**Calculated density of states near the Fermi level and work function of films with (11-20) faces that contain nitrogen**

Below are density of states near the Fermi level and work function for 6 films with (11-20) faces that contain nitrogen, as obtained from calculations with r2SCAN+rVV10 in VASP 6.6.1. Structures used here come from an earlier relaxation with PBE.

```json
[
  {"crystal": "Ca2N(11-20)", "crystal structure": "–", "film": "9 Å, Ca at the surface", "DOS within 0.2 eV of the Fermi level (states/eV per atom)": 0.3, "work function (eV)": 2.38},
  {"crystal": "MgRuN2(11-20)", "crystal structure": "R3m", "film": "6.5 Å", "DOS within 0.2 eV of the Fermi level (states/eV per atom)": 0.4, "work function (eV)": 3.98},
  {"crystal": "ZrNbN2(11-20)", "crystal structure": "P-6m2", "film": "9.2 Å", "DOS within 0.2 eV of the Fermi level (states/eV per atom)": 0.5, "work function (eV)": 4.01},
  {"crystal": "WN(11-20)", "crystal structure": "WC type", "film": "7.2 Å", "DOS within 0.2 eV of the Fermi level (states/eV per atom)": 0.5, "work function (eV)": 4.66},
  {"crystal": "TiMoN2(11-20)", "crystal structure": "P-6m2", "film": "7.2 Å", "DOS within 0.2 eV of the Fermi level (states/eV per atom)": 0.7, "work function (eV)": 4.21},
  {"crystal": "CrN(11-20)", "crystal structure": "WC type", "film": "6.7 Å", "DOS within 0.2 eV of the Fermi level (states/eV per atom)": 0.9, "work function (eV)": 4.64}
]
```

The density of states near the Fermi level ranges from 0.3 states/eV per atom for Ca2N(11-20) to 0.9 states/eV per atom for CrN(11-20). Where the work function is larger, the density of states near the Fermi level is usually higher too. Compared with TiMoN2(11-20), WN(11-20) has a larger work function (4.66 eV against 4.21 eV) but a lower density of states near the Fermi level (0.5 states/eV per atom against 0.7 states/eV per atom), contrary to the tendency.